# Distance to the site's neighbours and density of states near the Fermi level of point defects in crystals that contain carbon

Listed here are 8 point defects in crystals that contain carbon together with their distance to the site's neighbours and density of states near the Fermi level. The values were computed with PBEsol in GPAW.

| crystal | crystal structure | defect | mean distance to neighbours (Å) | DOS within 0.4 eV of the Fermi level (states/eV per atom) |
|---|---|---|---|---|
| Ti2AlC | P6_3/mmc | 12.5% Zn | 2.95 | 0.4 |
| HfTaNb2C4 | Cmmm | 25% O | 2.33 | 0.3 |
| TaNbC2 | P-6m2 | Bi-doped, cell of 32 atoms | 2.31 | 0.3 |
| Si5Ge2SnC4 | P3m1 | 25% P | 2.21 | 0.2 |
| Ge3C | P-4m2 | B-doped, cell of 32 atoms | 2.11 | 0.1 |
| Si2GeC | R3m | N-doped, cell of 32 atoms | 2.04 | 0.2 |
| Si4GeC3 | P-43m | N-doped, cell of 32 atoms | 1.93 | 0.1 |
| YCI | – | 12.5% N, sheet | 1.34 | 0.2 |

As a tendency, the crystals whose distance to the site's neighbours is larger also show a higher density of states near the Fermi level. Compared with YCI with 12.5% N, B-doped Ge3C has a larger distance to the site's neighbours, 2.11 Å against 1.34 Å. Its density of states near the Fermi level, however, is lower: 0.1 states/eV per atom against 0.2 states/eV per atom. Of all entries, Ti2AlC with 12.5% Zn has the largest distance to the site's neighbours (2.95 Å) and YCI with 12.5% N the smallest (1.34 Å).